## Crystals that contain lanthanum: calculated mean nearest-neighbour distance and formation energy

Listed below are 14 crystals that contain lanthanum together with their mean nearest-neighbour distance and formation energy. These quantities were computed at the optB88-vdW level, and VASP was used for all calculations.

```
crystal,structure,mean nearest-neighbour distance (Å),formation energy (eV/atom)
LaCo2B2,I4/mmm,2.2063,-0.52
Ba2LaSbO6,Fm-3m,2.2572,-2.93
LaAu2B2,I4/mmm,2.2924,-0.13
LaMo2B2,I4/mmm,2.4794,-0.13
LaN,P6_3/mmc,2.4809,-1.50
LaNi5,P6/mmm,2.5244,-0.32
LaNi4Pt,Cmmm,2.5434,-0.50
LaRhSi3,I4mm,2.5544,-0.78
LaNi2Pt3,Cmmm,2.6683,-0.66
LaNiPt4,Cmmm,2.6972,-0.74
LaRhSn3,I4mm,2.7546,-0.65
LaPt5,P6/mmm,2.7959,-0.79
LaMg3,Fm-3m,3.2349,-0.13
LaY4Mg5,P4/mmm,3.2791,-0.10
```

No clear relation between the formation energy and the mean nearest-neighbour distance is apparent in this table. The largest mean nearest-neighbour distance in the table is found for LaY4Mg5 (3.2791 Å), and the smallest for LaCo2B2 (2.2063 Å).